### Calculated mean nearest-neighbour distance and interlayer binding energy for sheets that contain tellurium

The table below lists the mean nearest-neighbour distance and interlayer binding energy of 15 sheets that contain tellurium, calculated with rev-vdW-DF2 in VASP 6.6.1.

```
crystal                               form  mean nearest-neighbour distance (Å)  binding energy of the two layers (J/m²)
GeSb2Te4           turned 180°, Te over Te                                2.982                                   0.1909
HfTeSe             turned 180°, Se over Te                                2.741                                   0.2121
VTe2               turned 180°, Te over Te                                2.707                                   0.2373
Ga2TeSe            turned 180°, Se over Ga                                2.522                                   0.2451
WTeS                turned 180°, S over Te                                2.533                                   0.2499
Ti2PTe2            turned 180°, Te over Te                                2.595                                   0.2511
Sc2GeTe2Se2           parallel, Se over Ge                                2.721                                   0.2874
GeSb2Te3S             parallel, Te over Sb                                2.910                                   0.3110
GeBi2Te4           turned 180°, Te over Bi                                3.033                                   0.3307
GeBi2Te3Se         turned 180°, Te over Bi                                2.999                                   0.3337
SnBiSbTe4    parallel, Te over a deeper Te                                3.098                                   0.3460
Cr2TeSe2           turned 180°, Te over Cr                                2.581                                   0.3515
CoTe2                 parallel, Te over Te                                2.533                                   0.4398
NbTeSe       turned 180°, Se over a hollow                                2.673                                   0.4452
PtTe               turned 180°, Te over Pt                                2.620                                   0.5390
```

Of all entries, PtTe has the highest interlayer binding energy (0.5390 J/m²) and GeSb2Te4 the lowest (0.1909 J/m²). The interlayer binding energy and the mean nearest-neighbour distance show no clear relation in this table.